**Computed values: elastic constant C12 and formation energy of crystals that contain gallium**

VASP was used with PBEsol to calculate the elastic constant C12 and formation energy of 10 crystals that contain gallium. The table gives the results.

| crystal | structure | C12 (GPa) | formation energy (eV/atom) |
|---|---|---|---|
| Ga3InSb4 | P-4m2 | 23.38 | -0.094 |
| KGaIn2 | F-43m | 25.63 | 0.027 |
| GaSb | wurtzite | 33.60 | -0.107 |
| Al3GaSb2As2 | R3m | 38.69 | -0.207 |
| Ga3InAsP3 | P3m1 | 48.42 | -0.298 |
| Ga4AsP3 | I-42m | 57.24 | -0.380 |
| AlGaCu2O4 | R-3m | 82.37 | -1.773 |
| Ba2TaGaO6 | P4/mmm | 103.40 | -2.801 |
| ScAl2GaN4 | P3m1 | 119.84 | -1.292 |
| TiGaCu2 | Heusler | 139.94 | -0.271 |

TiGaCu2 has the highest elastic constant C12 in the table, at 139.94 GPa. Ga3InSb4 has the lowest, at 23.38 GPa. Crystals with a higher formation energy mostly have a lower elastic constant C12. Check TiGaCu2 and AlGaCu2O4 for yourself. TiGaCu2 has the higher formation energy (-0.271 eV/atom, against -1.773 eV/atom for AlGaCu2O4), yet its elastic constant C12 (139.94 GPa) is higher than that of AlGaCu2O4 (82.37 GPa). The mean elastic constant C12 is 31.89 GPa for the 3 crystals that contain antimony. It is 82.41 GPa for the remaining ones.